Calculated degree of spin polarisation near the Fermi level and Fermi velocity of crystals of three elements

The following table brings together 10 crystals of three elements, with degree of spin polarisation near the Fermi level and Fermi velocity for each, as calculated with WC in the program FLEUR. These calculations started from structures already relaxed with PBEsol.

```
crystal,structure,degree of spin polarisation (%),mean Fermi velocity (×10⁵ m/s)
FeCoNi,I4mm,64,2.642
Zn2FeW,P4/mmm,3,4.637
NdTlTe2,R-3m,99,0.317
Al2CoCu,P4/mmm,3,4.637
CoNiSi2,Pmm2,24,3.840
VFe2Si,Heusler,81,1.635
FeCoPt,I4mm,50,2.981
Cr2SeS,P3m1,93,3.133
CoCuAg2,Pmm2,67,2.729
Eu2TeS,P4/mmm,94,0.622
```

- As a rule, crystals with a higher degree of spin polarisation near the Fermi level here have a lower Fermi velocity, though the pattern is not without exceptions.
- Not every crystal follows suit. Although Cr2SeS exceeds FeCoNi in degree of spin polarisation near the Fermi level, with 93 % against 64 %, its Fermi velocity of 3.133 ×10⁵ m/s is higher than that of FeCoNi, which is 2.642 ×10⁵ m/s.
- Close as Cr2SeS and Eu2TeS are in degree of spin polarisation near the Fermi level (93 % and 94 %), they stand well apart in Fermi velocity: 3.133 ×10⁵ m/s for Cr2SeS, 0.622 ×10⁵ m/s for Eu2TeS.
- A mean degree of spin polarisation near the Fermi level of 42 % for the 5 crystals that contain cobalt stands against 74 % for all the others.